This table gives the surface energy and density of states near the Fermi level for 8 films with (010) faces. The values come from calculations with PBEsol, done in FLEUR MaX-R8.1.

| crystal | crystal structure | film | surface energy (J/m²) | DOS within 0.2 eV of the Fermi level (states/eV per atom) |
|---|---|---|---|---|
| TiSi(010) | Cmmm | 4.1 Å | 1.28 | 0.558 |
| Al3Cu2Ir(010) | Cmmm | 12.5 Å | 1.40 | 0.301 |
| TiAl2(010) | Cmmm | 18.1 Å | 1.75 | 0.455 |
| Nb2AsP(010) | Imm2 | 8.5 Å | 2.79 | 0.715 |
| TaW(010) | Cmmm | 11.4 Å | 3.01 | 0.774 |
| Pt2Mo(010) | Immm | 3.9 Å | 3.01 | 1.343 |
| VNi2(010) | Immm | 3.5 Å | 3.27 | 2.182 |
| WMo2(010) | Fmmm | 8.9 Å | 3.28 | 0.906 |

The density of states near the Fermi level is highest for VNi2(010), with 2.182 states/eV per atom. It is lowest for Al3Cu2Ir(010), with 0.301 states/eV per atom. The surface energy and the density of states near the Fermi level tend to rise together. Where the surface energy is higher, the density of states near the Fermi level is mostly higher too. The tendency fails for Al3Cu2Ir(010) and TiSi(010). Of the two, Al3Cu2Ir(010) has the higher surface energy, with 1.40 J/m² against 1.28 J/m². But the density of states near the Fermi level of Al3Cu2Ir(010) is lower: 0.301 states/eV per atom against 0.558 states/eV per atom.